Here are 10 crystals of space group I4/mmm with their Fermi velocity, density of states near the Fermi level and density. The values were calculated with rev-vdW-DF2, using VASP 6.6.1.

```
crystal	mean Fermi velocity (×10⁵ m/s)	DOS within 0.2 eV of the Fermi level (states/eV per atom)	density (g/cm³)
MnNi2	2.4	1.57	9.1
AuF	1.8	1.06	11.3
Rb	7.2	0.89	1.7
Pt2Si	10.6	0.25	14.8
WP2	6.7	0.57	9.9
PdSn2	8.3	0.51	8.7
TaNiGe2	2.8	0.86	10.7
Ti2Pd	4.0	0.65	7.1
TaNi2	4.1	0.45	12.7
CaSi2	6.5	0.41	2.3
```

Knowing the density of states near the Fermi level of a crystal here tells you little about its density. The density is highest for Pt2Si (14.8 g/cm³) and lowest for Rb (1.7 g/cm³).